### Results for crystals of space group Pm-3m that contain oxygen: volume per atom, maximum zone-centre phonon frequency without LO shift and density

This table holds calculated volume per atom, maximum zone-centre phonon frequency without LO shift and density for 12 crystals of space group Pm-3m that contain oxygen. The method was MACE-MPA-0, run in MACE. The mean atomic mass comes from the formula alone. No calculation is needed for it.

| crystal | volume per atom (Å³) | max. phonon at Γ, no LO shift (cm⁻¹) | density (g/cm³) | mean atomic mass (u) |
|---|---|---|---|---|
| Sr3SiO | 25.706 | 249.72 | 3.97 | 61.4 |
| La3InO | 25.972 | 242.85 | 7.00 | 109.5 |
| Y3AlO | 21.557 | 357.89 | 4.77 | 61.9 |
| NbO | 12.785 | 449.26 | 7.07 | 54.5 |
| CaZr8Pb7O24 | 14.833 | 800.16 | 7.29 | 65.1 |
| Ca3SnO | 23.093 | 273.17 | 3.67 | 51.0 |
| Li8Se3O | 15.581 | 479.19 | 2.74 | 25.7 |
| Sr3NiO4 | 15.873 | 350.83 | 5.04 | 48.2 |
| Sr7CaZr8O24 | 14.732 | 816.04 | 4.98 | 44.2 |
| SrEu3O4 | 16.778 | 283.02 | 7.52 | 75.9 |
| Ba7CaZr8O24 | 15.293 | 763.54 | 5.74 | 52.9 |
| Sc3InO | 17.956 | 361.51 | 4.91 | 53.1 |

In maximum zone-centre phonon frequency without LO shift, Sr7CaZr8O24 leads the table with 816.04 cm⁻¹. La3InO comes last with 242.85 cm⁻¹. Where the volume per atom is larger, the maximum zone-centre phonon frequency without LO shift is mostly lower. Y3AlO is an exception. Its volume per atom is larger than that of SrEu3O4, 21.557 Å³ against 16.778 Å³. Yet its maximum zone-centre phonon frequency without LO shift is higher, 357.89 cm⁻¹ against 283.02 cm⁻¹. With 15.581 Å³ and 15.293 Å³, the volume per atom of Li8Se3O and Ba7CaZr8O24 is nearly the same. The maximum zone-centre phonon frequency without LO shift of Li8Se3O is 479.19 cm⁻¹, that of Ba7CaZr8O24 is 763.54 cm⁻¹.